# Crystals that contain oxygen compared by mean nearest-neighbour distance, minimum optical phonon frequency and bulk modulus

MACE calculations at the MACE-MPA-0 level gave the mean nearest-neighbour distance, minimum optical phonon frequency and bulk modulus of the 10 crystals that contain oxygen listed here.

\begin{tabular}{lrrrr}
\hline
crystal & structure & mean nearest-neighbour distance (Å) & min. optical phonon at Γ (cm⁻¹) & bulk modulus (GPa) \\
\hline
SnSiO4 & C222\_1 & 1.693 & 53 & 19.25 \\
LaSc2BO6 & R32 & 1.806 & -77 & 115.55 \\
MgTiO3 & C2/c & 1.857 & 81 & 96.19 \\
Zn2CuO3 & Cm & 1.985 & 67 & 123.19 \\
Zn5CuO6 & P3m1 & 1.993 & 41 & 129.16 \\
La2LuScO6 & Pm & 2.143 & 78 & 85.16 \\
BaNaTiBiO6 & F-43m & 2.180 & -87 & 126.70 \\
Hf3WO8 & Pmmm & 2.187 & -134 & 268.29 \\
Ba2CaTa3O9 & P4/mmm & 2.202 & -110 & 169.99 \\
Sr2ZrPbO6 & Fm-3m & 2.273 & -190 & 138.47 \\
\hline
\end{tabular}

The bulk modulus ranges from 19.25 GPa for SnSiO4 to 268.29 GPa for Hf3WO8. The bulk modulus tends to be lower where the minimum optical phonon frequency is higher. One exception: MgTiO3 has a higher minimum optical phonon frequency than SnSiO4 (81 cm⁻¹ against 53 cm⁻¹), while its bulk modulus is higher (96.19 GPa against 19.25 GPa).

A negative frequency in the table denotes an imaginary mode, so the structure is not stable in this form.